Listed below are 8 crystals of three elements with their elastic constant C11, elastic constant C33 and shear modulus. All values were calculated with PET-OMAD-S, using UPET.

```json
[
  {"crystal": "Mg2AsI (R3m)", "C11 (GPa)": 56.12, "C33 (GPa)": 27, "shear modulus (GPa)": 9},
  {"crystal": "Si3Sn2Pb3 (R3m)", "C11 (GPa)": 71.85, "C33 (GPa)": 82, "shear modulus (GPa)": 19},
  {"crystal": "BaW2O6 (P-31m)", "C11 (GPa)": 157.96, "C33 (GPa)": 70, "shear modulus (GPa)": 22},
  {"crystal": "Al6CuAg (P4/mmm)", "C11 (GPa)": 123.61, "C33 (GPa)": 141, "shear modulus (GPa)": 31},
  {"crystal": "Al3NiCu2 (P4/mmm)", "C11 (GPa)": 140.24, "C33 (GPa)": 142, "shear modulus (GPa)": 35},
  {"crystal": "Ti2GaCu (P4/mmm)", "C11 (GPa)": 141.21, "C33 (GPa)": 163, "shear modulus (GPa)": 43},
  {"crystal": "GaMoAs (I4mm)", "C11 (GPa)": 302.65, "C33 (GPa)": 303, "shear modulus (GPa)": 124},
  {"crystal": "MgGeN2 (R-3m)", "C11 (GPa)": 459.73, "C33 (GPa)": 445, "shear modulus (GPa)": 153}
]
```

Crystals with a higher shear modulus mostly have a higher elastic constant C33 as well. One exception: BaW2O6 has a higher shear modulus than Si3Sn2Pb3, 22 GPa against 19 GPa, but a lower elastic constant C33, 70 GPa against 82 GPa. At the top of the range in shear modulus stands MgGeN2, with 153 GPa. At the bottom stands Mg2AsI, with 9 GPa.